## Band gaps in crystals that contain tungsten

Here we look at 12 crystals that contain tungsten. The table shows their band gaps. We calculated these values with LDA, using FLEUR MaX-R8.1. Keep in mind how the structures were prepared. They were relaxed earlier with r2SCAN+rVV10. The mean atomic mass was not computed by the program. It is simply worked out from the formula.

```
crystal       structure  mean atomic mass (u)  band gap (eV)
WMo3Te8            Imm2                 124.4          0.773
WMo3Te3Se3S2         Pm                  96.3          0.621
WSnSe2S2           P3m1                  87.4          0.000
WMo3S8             Pmm2                  60.7          0.838
WMo3Te8            Pmm2                 124.4          0.773
WS2                 R3m                  82.7          0.993
WMo3Se3S5            Pm                  72.4          0.803
WPbSe2S2           P3m1                 102.2          0.000
ZrWTeSe3          P-3m1                 106.6          0.000
WTe2                R3m                 146.3          0.928
WMoTeSe3          P-3m1                 107.4          0.712
PtWS4             P-3m1                  84.5          0.000
```

- The band gap does not rise or fall in any clear way with the mean atomic mass. For these crystals, the two seem unrelated.
- A similar mean atomic mass does not mean a similar band gap. ZrWTeSe3 has 106.6 u and WMoTeSe3 has 107.4 u. Yet their band gap values are 0.000 eV and 0.712 eV.
- Let us compare averages. The 6 crystals that contain molybdenum have a mean band gap of 0.753 eV. The rest have a mean band gap of 0.320 eV.